For 8 films with (111) faces, the band gap and ionisation energy were calculated with PBEsol, using SIESTA 5.4.2, and are given in the following table.

```
crystal        crystal structure                              film  band gap (eV)  ionisation energy (eV)
Ba2Si(111)          antifluorite                            13.9 Å            0.5                    0.96
Rb2SnCl6(111)              Fm-3m                             5.8 Å            2.6                    6.84
Si4F(111)                      –  13 Å, H-capped, F at the surface            0.7                    6.49
Si(111)                  diamond                   6.3 Å, H-capped            1.3                    4.91
CaF2(111)               fluorite                             9.4 Å            7.1                    7.87
Si4H(111)                      –  13 Å, H-capped, H at the surface            0.9                    4.73
Cs2TiCl6(111)              Fm-3m                            17.6 Å            2.2                    6.47
Ge(111)                  diamond                  16.4 Å, H-capped            0.3                    4.28
```

Crystals with a larger band gap tend to have a higher ionisation energy as well. The tendency does not hold for Si(111) and Si4F(111). With a band gap of 1.3 eV, Si(111) exceeds Si4F(111) (0.7 eV), but the ionisation energy of Si(111), 4.91 eV, is lower than that of Si4F(111), 6.49 eV. With respect to the band gap, the extremes are CaF2(111) at 7.1 eV and Ge(111) at 0.3 eV.